**The surface energy, minimum direct gap, ionisation energy and electron affinity of films with (100) faces from calculation**

The table below collects the surface energy, minimum direct gap, ionisation energy and electron affinity of 9 films with (100) faces, all of which were calculated at the WC level with SIESTA 5.4.2.

| crystal | crystal structure | film | surface energy (J/m²) | minimum direct gap (eV) | ionisation energy (eV) | electron affinity (eV) |
|---|---|---|---|---|---|---|
| GaIn2P3(100) | I-4m2 | 8.1 Å | 0.7 | 1.4 | 5.07 | 3.914 |
| LiAgF2(100) | Pmn2_1 | 9.4 Å | 0.4 | 1.6 | 5.90 | 4.895 |
| Y2Si3N4O3(100) | P-42_1m | 11.5 Å | 2.7 | 1.7 | 4.48 | 2.856 |
| LiAg2Br3(100) | Cmmm | 8.4 Å | 0.2 | 2.0 | 5.11 | 3.964 |
| KAuS(100) | Cmcm | 9.4 Å | 0.3 | 2.0 | 4.18 | 2.195 |
| TiO2(100) | rutile | 9.3 Å | 0.9 | 2.4 | 7.57 | 5.215 |
| La4Y2O9(100) | C2/m | 13.5 Å | 1.6 | 2.4 | 3.30 | 1.370 |
| LaVO4(100) | I4_1/amd | 11.3 Å | 0.5 | 3.1 | 6.93 | 4.094 |
| K2HBrO(100) | P2_1/m | 19.0 Å | 0.2 | 3.7 | 4.27 | 0.597 |

Averaged over the 5 crystals that contain oxygen, the surface energy is 1.2 J/m², while the other crystals average 0.4 J/m². The minimum direct gaps do not follow the surface energies in any recognisable way across these crystals.